### Calculated formation energy, mean nearest-neighbour distance and band gap across crystals that contain potassium

Calculations with AM05 in SIESTA supply the formation energy, mean nearest-neighbour distance and band gap of 8 crystals that contain potassium, which the following table sets side by side.

```
crystal             formation energy (eV/atom)  mean nearest-neighbour distance (Å)  band gap (eV)
KLaTi2O6 (I-42m)                       -3.2110                               2.0817            1.9
K2FeCuF6 (P4/mmm)                      -2.2942                               2.1596            0.0
KCaZrNbO6 (F-43m)                      -3.0065                               2.1637            2.2
KCaZrBiO6 (F-43m)                      -2.1993                               2.2349            1.1
K2GeSnCl6 (Pm)                         -1.5225                               2.6293            2.6
KLaBrN (R3m)                           -1.4650                               2.7911            2.2
KHgAs (P6_3mc)                         -0.3793                               2.8666            0.0
Rb3K3Au2O2 (P-4m2)                     -0.6808                               2.8934            0.2
```

Crystals with a higher formation energy mostly have a larger mean nearest-neighbour distance as well. With a formation energy of -2.2942 eV/atom, K2FeCuF6 outranks KCaZrNbO6 at -3.0065 eV/atom. Its mean nearest-neighbour distance, however, comes out smaller: 2.1596 Å for K2FeCuF6 against 2.1637 Å for KCaZrNbO6. No crystal here has a mean nearest-neighbour distance above that of Rb3K3Au2O2, 2.8934 Å, and none falls below that of KLaTi2O6, 2.0817 Å. Band gaps from AM05 usually come out smaller than measured ones.